Crystals that contain tellurium: calculated band gaps

The following table gives the band gaps of 7 crystals that contain tellurium, as calculated with PBE0 in VASP. The crystal structures had been relaxed beforehand with PBE. The mean atomic mass required no calculation of the crystal and was obtained from the formula alone.

```
crystal           mean atomic mass (u)  band gap (eV)
Mg2TeS (P-4m2)                   52.07          3.143
Y2TeO2 (I4/mmm)                  67.48          2.563
Zn2TeS (P-4m2)                   72.60          2.502
ZnCd2Te3 (I-4m2)                112.17          2.139
Cd2TeS (P-4m2)                   96.12          1.937
HgCdTe2 (P-4m2)                 142.05          1.132
Hg2TeS (P-4m2)                  140.21          0.554
```

On the whole, the mean atomic mass decreased as the band gap increased, so that crystals with a larger band gap mostly had a lower mean atomic mass. An exception to this tendency was ZnCd2Te3: its band gap was larger than that of Cd2TeS (2.139 eV against 1.937 eV), yet its mean atomic mass was higher (112.17 u against 96.12 u). In the series Zn2TeS 2.502 eV, Cd2TeS 1.937 eV, Hg2TeS 0.554 eV, where a single element was replaced by the next one down its group, the band gap fell at each step.